Listed here are 13 crystals of three elements with their elastic constant C12 and elastic constant C13. These are calculated values, obtained with MACE-MPA-0 in MACE, not measurements.

| crystal | C12 (GPa) | C13 (GPa) |
|---|---|---|
| AgBiO2 (R-3m) | 48.0 | 60 |
| Mg4Ta2S9 (P-3c1) | 55.0 | 42 |
| SrGeS3 (R32) | 61.1 | 39 |
| Mo2Si3C5 (P3m1) | 81.4 | 109 |
| Sc4InN5 (R-3m) | 104.0 | 82 |
| ScGaO3 (R3) | 113.2 | 66 |
| Co3Ni3Cu2 (P4mm) | 143.9 | 147 |
| TiTaSi2 (P4/mmm) | 145.5 | 10 |
| Co4Ni5Pd (P4/m) | 179.2 | 165 |
| Pt4GePb (P-6m2) | 206.7 | 126 |
| Pt7SiGe (P3m1) | 226.7 | 142 |
| FePdIr6 (P4/mmm) | 239.6 | 231 |
| TaCo2W2 (I4/mmm) | 244.8 | 186 |

As a rule, crystals with a higher elastic constant C13 also have a higher elastic constant C12, though the tendency is not strict. Mo2Si3C5 and TiTaSi2 show an exception. The elastic constant C13 is higher for Mo2Si3C5 (109 GPa, against 10 GPa for TiTaSi2), yet the elastic constant C12 of Mo2Si3C5 is lower: 81.4 GPa against 145.5 GPa. Of the crystals listed, TaCo2W2 has the highest elastic constant C12, at 244.8 GPa, and AgBiO2 has the lowest elastic constant C12, at 48.0 GPa.